### Table of formation energy, volume per atom and density of states near the Fermi level for crystals that contain germanium

Listed here are the formation energy, volume per atom and density of states near the Fermi level of 21 crystals that contain germanium. All values were obtained from PBE calculations run in the unnamed plane-wave code.

```
crystal      structure  formation energy (eV/atom)  volume per atom (Å³)  DOS within 0.2 eV of the Fermi level (states/eV per atom)
Ni4Si3Ge            R3                      -0.324                 11.97                                                      0.360
Sr2RuGeO6         I4/m                      -1.939                 12.02                                                      0.410
Ge2BC2          I4/mmm                       0.882                 12.51                                                      0.161
PtRu3Si3Ge          Pm                      -0.531                 14.34                                                      0.497
VZn2Ge          P4/mmm                       0.012                 14.46                                                      0.880
CuGeO2          P4/nmm                      -0.735                 14.63                                                      0.299
Mn2HgIr4Ge        R-3m                       0.019                 14.98                                                      0.595
NiPt3Si3Ge          Pm                      -0.565                 14.98                                                      0.306
Ti3CoPd2Ge3       Amm2                      -0.644                 15.17                                                      0.780
Pt2SiGe           Pmma                      -0.471                 15.64                                                      0.184
Mn2HgGe           Pmmm                       0.213                 15.80                                                      0.723
Ta2NbSi2Ge4       C222                      -0.326                 15.84                                                      0.397
ZrTiSi3Ge           C2                      -0.499                 15.94                                                      0.361
CoNiRuGe6         P3m1                      -0.114                 16.14                                                      0.496
GdNi2Ge2        I4/mmm                      -0.689                 16.52                                                      0.743
SiGe2             Pnnm                       0.297                 18.68                                                      0.338
SnGeSiC           Pmm2                       0.426                 18.74                                                      0.368
LaNi2GeSn         I4mm                      -0.591                 19.39                                                      0.794
LaPd2Ge2        I4/mmm                      -0.847                 19.83                                                      0.568
Si3GeSn2          F222                       0.321                 20.41                                                      0.425
SiGe2Pb         Pmn2_1                       0.190                 27.01                                                      0.108
```

The largest volume per atom in the table is found for SiGe2Pb (27.01 Å³), and the smallest volume per atom for Ni4Si3Ge (11.97 Å³). No clear relation between volume per atom and formation energy is seen in this table. The mean volume per atom is 19.51 Å³ for the 3 crystals that contain tin and 15.91 Å³ for all others in the table. Similar volume per atom does not mean similar formation energy here: Ni4Si3Ge and Sr2RuGeO6 are at 11.97 Å³ and 12.02 Å³ in volume per atom, but at -0.324 eV/atom and -1.939 eV/atom in formation energy.